Net spin moments per atom of crystals that contain antimony, calculated values

This entry collects the net spin moments per atom of 9 crystals that contain antimony. The values are results of PBE calculations performed with FLEUR. Before these calculations, the structures were relaxed with a different method, PBEsol. It should be understood that the mean atomic mass follows from the formula and is not a calculated result.

```
crystal                mean atomic mass (u)  net moment per atom (μB)
BaFe4Sb12 (Im-3)                     107.17                     0.102
EuSiSb2 (P3m1)                       105.89                     1.949
CaFe4Sb12 (Im-3)                     101.45                     0.107
ZrCoSb (half-Heusler)                 90.64                     0.052
MnCoSb (half-Heusler)                 78.54                     1.077
TiCoSb (half-Heusler)                 76.19                     0.042
Fe3Cu3Sb2 (P-4m2)                     75.21                     0.841
MnNi2Sb (Heusler)                     73.52                     0.965
Ba2NdSbO6 (R-3)                       63.67                     0.300
```

The mean atomic mass and the net spin moment per atom do not appear to be related in any systematic way here.